**Crystals of three elements and their calculated elastic constant C44, estimated Vickers hardness and density**

The entries in the table are the elastic constant C44, estimated Vickers hardness and density of 6 crystals of three elements, computed with PET-MAD-S 1.6 in UPET 0.3.1.

| crystal | structure | C44 (GPa) | estimated Vickers hardness (GPa) | density (g/cm³) |
|---|---|---|---|---|
| GaIn3Sb4 | P-43m | 28.7 | 3.27 | 5.6 |
| SiGeSn2 | P-4m2 | 32.0 | 3.68 | 5.0 |
| AlGa2Sb3 | I-4m2 | 36.0 | 4.15 | 5.1 |
| Si5GeSn2 | P3m1 | 31.6 | 5.33 | 4.0 |
| Si3SnC4 | P-43m | 203.3 | 23.66 | 4.5 |
| AlB4N5 | R3m | 179.7 | 36.36 | 3.4 |

Of the crystals listed, GaIn3Sb4 has the highest density, 5.6 g/cm³, and AlB4N5 the lowest, 3.4 g/cm³. As a rule, though not always, a crystal with a higher density has a lower estimated Vickers hardness. AlGa2Sb3 and SiGeSn2 go against this trend. AlGa2Sb3 has the higher density of the two (5.1 g/cm³ against 5.0 g/cm³), yet its estimated Vickers hardness, 4.15 GPa, is higher than that of SiGeSn2, 3.68 GPa.